Crystals that contain iodine: band gaps

Calculated data: band gaps of 11 crystals that contain iodine. Method: LDA. Program: GPAW. Before these calculations, all structures had been relaxed with r2SCAN+rVV10. Mean atomic mass does not depend on the calculations. The formula fixes it.

| crystal | structure | mean atomic mass (u) | band gap (eV) |
|---|---|---|---|
| IrTe6I3 | R-3c | 133.9 | 0.8 |
| LaPbPI2 | P-6m2 | 126.2 | 0.0 |
| PbICl | Pnma | 123.2 | 2.6 |
| CdI2 | CdI2 type | 122.1 | 2.2 |
| YPbPI2 | P-6m2 | 116.2 | 0.8 |
| ScPbPI2 | P-6m2 | 107.4 | 0.9 |
| MoPI | P6_3mc | 84.6 | 0.0 |
| V2TeI2O | P4mm | 83.2 | 0.0 |
| PtIClO8 | R3 | 44.1 | 0.3 |
| H2SeC6S2I2 | P-1 | 36.2 | 0.0 |
| NiIClO8 | R3 | 31.7 | 1.0 |

For ScPbPI2 0.9 eV, YPbPI2 0.8 eV, LaPbPI2 0.0 eV, only one element differs, going down its group. Each step lowers the band gap. There is no clear link between mean atomic mass and band gap here.